Longitudinal speed of sound, elastic constant C12 and formation energy of crystals that contain oxygen

We calculate the longitudinal speed of sound, elastic constant C12 and formation energy of 7 crystals that contain oxygen. We use LDA and run the calculations in the unnamed plane-wave code. The table below shows the results.

| crystal | longitudinal speed of sound (km/s) | C12 (GPa) | formation energy (eV/atom) |
|---|---|---|---|
| CsRb2TaO8 (I-42m) | 3.5 | 40.99 | −1.717 |
| ScInO3 (R-3) | 7.1 | 171.45 | −2.864 |
| Ba2TiRuO6 (P4/mmm) | 7.1 | 124.51 | −2.859 |
| NaSbO3 (cubic perovskite) | 7.7 | 54.39 | −1.741 |
| ScGaO3 (R-3) | 8.0 | 190.34 | −3.012 |
| RuO2 (Pa-3) | 8.4 | 238.35 | −1.360 |
| ScAlO3 (R-3) | 9.4 | 184.53 | −3.613 |

The table shows a trend. The elastic constant C12 is usually higher in crystals whose longitudinal speed of sound is higher. An exception is NaSbO3 against ScInO3: NaSbO3 has the higher longitudinal speed of sound of the two (7.7 km/s against 7.1 km/s), yet its elastic constant C12 of 54.39 GPa is lower than that of ScInO3 (171.45 GPa). Follow one element down its group: ScAlO3 184.53 GPa, ScGaO3 190.34 GPa, ScInO3 171.45 GPa. The elastic constant C12 does not change in one direction. The mean elastic constant C12 is 182.11 GPa for the 3 crystals that contain scandium and 114.56 GPa for all others.